Crystals of four elements: calculated minimum direct gaps

For 10 crystals of four elements, we calculated the minimum direct gaps with PBE, using CP2K, and the results are collected in the table below. Before these calculations, the structures had been relaxed with PBEsol. The mean atomic mass is included for reference and is obtained from the formula alone, not from the calculations.

```
crystal	structure	minimum direct gap (eV)	mean atomic mass (u)
CuH2ClO	Cmcm	1.430	23.4
ScInBN3	Cm	1.859	35.4
Na2La2Ti3O10	I4/mmm	2.262	36.9
BaSrTiO4	I4mm	2.107	48.1
BaAlSiH	P3m1	1.336	48.4
SrTi2PbO6	Pmm2	2.137	48.7
ZrHf2SiO8	I-42m	4.366	50.4
ScTaSn2O6	Fm-3m	1.869	55.9
AlGaBi2O6	P-6m2	1.719	61.1
AlGaIn3As5	Cm	0.149	81.6
```

Of all the entries, ZrHf2SiO8 reaches the largest minimum direct gap, 4.366 eV, whereas AlGaIn3As5 shows the smallest, 0.149 eV. The data give no clear sign that the minimum direct gap depends on the mean atomic mass in this set. Averaged over the 3 crystals that contain aluminium, the minimum direct gap is 1.068 eV, compared with 2.290 eV for the remaining ones.